Computed values of the elastic constant C12, volume per atom, elastic constant C44 and transverse speed of sound are given for 12 crystals of two elements. We used PBE within VASP 6.6.1.

| crystal | structure | C12 (GPa) | volume per atom (Å³) | C44 (GPa) | transverse speed of sound (km/s) |
|---|---|---|---|---|---|
| CdCl2 | I-42d | 1 | 34.434 | 4 | 0.83 |
| ErS | rock salt | 10 | 21.594 | 38 | 2.64 |
| InCd3 | Cu3Au type | 29 | 24.040 | 2 | 0.76 |
| GaAs | Pa-3 | 33 | 21.907 | 41 | 2.70 |
| Mg7Ti | Fm-3m | 36 | 21.900 | 40 | 3.32 |
| CdS | zinc blende | 47 | 26.094 | 26 | 1.94 |
| AuPd | P4/mmm | 114 | 16.549 | 64 | 1.62 |
| Mo3Si | Pm-3n | 141 | 14.765 | 111 | 3.83 |
| TaB2 | P6/mmm | 147 | 9.236 | 211 | 4.06 |
| TaN | wurtzite | 170 | 13.154 | 52 | 2.39 |
| TaW2 | I4/mmm | 178 | 16.743 | 114 | 2.57 |
| WC | zinc blende | 233 | 13.000 | 21 | 1.53 |

TaB2 has the highest transverse speed of sound in the table, at 4.06 km/s. InCd3 has the lowest, at 0.76 km/s. We observe a positive trend between the transverse speed of sound and the elastic constant C44. Exceptions may occur. ErS and AuPd form an exception. ErS leads in transverse speed of sound, with 2.64 km/s against 1.62 km/s. Its elastic constant C44 is lower nonetheless, with 38 GPa against 64 GPa. Mg7Ti and TaW2 form one more exception. The higher transverse speed of sound belongs to Mg7Ti (3.32 km/s, compared with 2.57 km/s for TaW2). The elastic constant C44 of Mg7Ti, at 40 GPa, is lower than the 114 GPa found for TaW2. The 3 crystals that contain cadmium have a mean transverse speed of sound of 1.18 km/s. The remaining crystals average 2.74 km/s.